The table below gives the outward shift of the neighbours and defect formation energy of 18 point defects in crystals that contain aluminium, all calculated with MACE-MPA-0 in MACE.

\begin{tabular}{lrrrr}
\hline
crystal & crystal structure & defect & mean outward shift of neighbours (Å) & defect formation energy (eV) \\
\hline
TiAl6W & P4/mmm & Ti vacancy, cell of 31 atoms & -0.03 & 2.72 \\
Al2CoNi3 & P4mm & Co vacancy, cell of 23 atoms & -0.10 & 0.86 \\
Al7AsP6 & Cm & P vacancy (site 4 of 6), cell of 41 atoms & -0.33 & 3.53 \\
AlGaO3 & Cm & Al-on-Ga antisite (6-fold site), cell of 30 atoms & -0.06 & -2.96 \\
Al3Co & P4/mmm & Al vacancy (13-fold site), cell of 31 atoms & -0.03 & 1.46 \\
Al3GaO6 & R-3 & Ga vacancy, cell of 39 atoms & 0.12 & 8.72 \\
Zr4AlInN2 & P-6m2 & Al-on-In antisite, −2\% biaxial strain in the (0001) plane, cell of 32 atoms & -0.02 & 0.02 \\
AlGa3In2N6 & P3m1 & N vacancy (site 1 of 6), cell of 35 atoms & -0.13 & 0.84 \\
Al3InO6 & R3 & O vacancy (4-fold site), cell of 39 atoms & -0.03 & 5.50 \\
Al7Ni & C2/m & Al-on-Ni antisite, cell of 32 atoms & 0.07 & 0.97 \\
Al12W & Im-3 & Al vacancy, cell of 25 atoms & -0.04 & 1.31 \\
Al4SnO8 & C2/m & O vacancy (next to 3 Al), cell of 25 atoms & -0.06 & 6.92 \\
Al8Mo3 & C2/m & Mo vacancy (12-fold site), cell of 32 atoms & -0.03 & 0.48 \\
AlInBiAs & Pm & Bi-on-In antisite (site 1 of 2), cell of 32 atoms & 0.13 & 0.69 \\
SrAl2 & cubic Laves & Al vacancy, cell of 47 atoms & 0.10 & 0.86 \\
AlGaSbAs & R3m & Al-on-As antisite, cell of 28 atoms & 0.05 & 2.01 \\
Al2CoRu & P4/mmm & Ru-on-Co antisite, cell of 32 atoms & 0.02 & -0.11 \\
AlGa2In3As6 & P3m1 & In vacancy (site 3 of 3), cell of 35 atoms & -0.40 & 2.41 \\
\hline
\end{tabular}

The outward shift of the neighbours ranges from −0.40 Å for the In vacancy in AlGa2In3As6 to 0.13 Å for the Bi-on-In antisite in AlInBiAs. Across these crystals, the defect formation energy says little about the outward shift of the neighbours. Of the crystals, 4 contain arsenic. Their mean outward shift of the neighbours is −0.14 Å, that of the others −0.02 Å. These are neutral defects. The reference for the exchanged atoms is the pure elements.